The table holds the ionisation energy and minimum direct gap of 8 films with (0001) faces. All values are my own calculations with HSE06@PBE, run in GPAW. I used structures relaxed with PBEsol as input for these calculations.

| crystal | crystal structure | film | ionisation energy (eV) | minimum direct gap (eV) |
|---|---|---|---|---|
| MgSnO3(0001) | R-3 | 9.4 Å | 7.42 | 4.81 |
| GeO2(0001) | P3_121 | 5.7 Å | 9.52 | 3.90 |
| SnO2(0001) | P3_121 | 12.5 Å | 8.67 | 3.14 |
| Si15P2N18(0001) | – | 7 Å, P at the surface | 6.72 | 3.07 |
| In2O3(0001) | R-3c | 14.6 Å | 7.56 | 2.66 |
| CaMg2Sb2(0001) | – | 8 Å, Mg at the surface | 4.32 | 2.32 |
| Si(0001) | P6_3/mmc | 12.6 Å, H-capped | 4.86 | 2.02 |
| Si3Cl(0001) | – | 10 Å, H-capped, Cl at the surface | 5.86 | 1.95 |

Of all entries, GeO2(0001) comes out with the highest ionisation energy (9.52 eV), while CaMg2Sb2(0001) has the lowest (4.32 eV). Crystals with a higher ionisation energy mostly have a larger minimum direct gap as well, though not without exceptions. Compare SnO2(0001) with MgSnO3(0001): the first has the higher ionisation energy (8.67 eV against 7.42 eV) and still the smaller minimum direct gap (3.14 eV against 4.81 eV). A further exception appears when I compare Si3Cl(0001) with CaMg2Sb2(0001). Si3Cl(0001) has the higher ionisation energy of the two, 5.86 eV against 4.32 eV, yet the minimum direct gap of Si3Cl(0001) is smaller, with 1.95 eV against 2.32 eV for CaMg2Sb2(0001). The 4 crystals that contain oxygen have a mean ionisation energy of 8.29 eV, the others one of 5.44 eV. I note that MgSnO3(0001) and In2O3(0001) share nearly the same ionisation energy (7.42 eV, 7.56 eV) but differ clearly in minimum direct gap (4.81 eV, 2.66 eV).